We compute the mean nearest-neighbour distance and effective hole mass of 13 crystals of four elements with PBE, using VASP 6.6.1, and collect the results in the table.

\begin{tabular}{lrrr}
\hline
crystal & structure & mean nearest-neighbour distance (Å) & hole mass (mₑ) \\
\hline
Y4ScInN6 & Cm & 2.36 & 0.6 \\
Li2TaNbO6 & Cm & 1.91 & 1.7 \\
CaBe6CdS8 & P-42m & 2.22 & 0.9 \\
MgHfZn3O6 & R3m & 2.02 & 2.4 \\
Zr2HfSiO8 & Pmm2 & 1.99 & 1.4 \\
Sr2CaMgF8 & I4/mmm & 2.33 & 2.3 \\
Lu2GaInO6 & P-6m2 & 2.07 & 1.2 \\
Al12SbAs9P2 & Pm & 2.45 & 0.3 \\
SrAgSeCl & P4/nmm & 2.87 & 0.7 \\
LaZr2CuO6 & P4/mmm & 2.22 & 3.3 \\
Si6GeSnO16 & Fmmm & 1.81 & 1.4 \\
Al5InAs3P3 & Cm & 2.43 & 0.3 \\
Al12SbAs2P9 & Cm & 2.40 & 0.3 \\
\hline
\end{tabular}

Crystals with a larger effective hole mass mostly have a smaller mean nearest-neighbour distance. An exception is LaZr2CuO6, whose effective hole mass of 3.3 mₑ is larger than that of Si6GeSnO16 (1.4 mₑ), while its mean nearest-neighbour distance, 2.22 Å, is larger than that of Si6GeSnO16, 1.81 Å. The tendency also fails for Sr2CaMgF8 and Lu2GaInO6. Here Sr2CaMgF8 reaches 2.3 mₑ in effective hole mass against 1.2 mₑ for Lu2GaInO6, so its effective hole mass is larger, yet its mean nearest-neighbour distance is larger, with 2.33 Å against 2.07 Å.